For each of 10 point defects in crystals that contain oxygen the table gives maximum atomic spin moment and gap between filled and empty levels from HSE06 calculations run in VASP. All crystal structures had been relaxed with r2SCAN before these calculations.

\begin{tabular}{lrrrr}
\hline
crystal & crystal structure & defect & max. spin moment of an atom (μB) & gap between filled and empty levels (eV) \\
\hline
Li6PBrO5 & F-43m & O interstitial, cell of 53 atoms & 1.371 & 2.0 \\
LiVMnO4 & Cmcm & 12.5\% N & 4.203 & 0.1 \\
LaAlO3 & R-3c & 7.14\% Ni & 0.895 & 1.8 \\
Ba2ZrPbO6 & I4/m & 16.7\% N & 0.585 & 0.9 \\
Mg2Zn3O5 & Imm2 & 10\% N & 0.556 & 2.0 \\
ZnAg2SiO4 & Pc & Cu-doped, cell of 32 atoms & 0.767 & 2.1 \\
BaNaZrNbO6 & F-43m & O interstitial, cell of 31 atoms & 1.289 & 2.5 \\
CO2 & P3\_121 & B-doped, cell of 54 atoms & 0.216 & 0.4 \\
CrClO & – & 25\% N, sheet & 2.835 & 1.2 \\
LuScB2O6 & R-3 & Sc vacancy, cell of 39 atoms & 0.349 & 0.0 \\
\hline
\end{tabular}

The largest gap between filled and empty levels belongs to the O interstitial in BaNaZrNbO6, at 2.5 eV, and the smallest gap between filled and empty levels to the Sc vacancy in LuScB2O6, at 0.0 eV. A plot of maximum atomic spin moment against gap between filled and empty levels for these crystals would show scatter rather than a trend.